## Results for films with (001) faces, work function and density of states near the Fermi level

The table below lists the work function and density of states near the Fermi level of 8 films with (001) faces, all calculated with r2SCAN+rVV10 in VASP. Before these calculations, all structures had been relaxed with PBEsol.

| crystal | crystal structure | film | work function (eV) | DOS within 0.2 eV of the Fermi level (states/eV per atom) |
|---|---|---|---|---|
| WGe2(001) | I4/mmm | 16.4 Å | 4.649 | 0.50 |
| V4GaS8(001) | F-43m | 9.5 Å | 5.255 | 0.54 |
| NiPd2IrGe2(001) | P-4m2 | 19.1 Å | 4.807 | 0.41 |
| YSb(001) | rock salt | 12.2 Å | 4.119 | 0.09 |
| Fe3Ni2(001) | – | 13 Å, Ni at the surface | 4.420 | 0.75 |
| Ta2MoSi6(001) | C222 | 13.1 Å | 3.972 | 0.55 |
| PtMo(001) | Pmma | 4.9 Å | 5.167 | 0.80 |
| NbPS(001) | Immm | 6.0 Å | 5.063 | 0.45 |

Comparing the work function with the density of states near the Fermi level row by row, no consistent pattern shows up. Looking at the work function, the extremes are V4GaS8(001) at 5.255 eV and Ta2MoSi6(001) at 3.972 eV.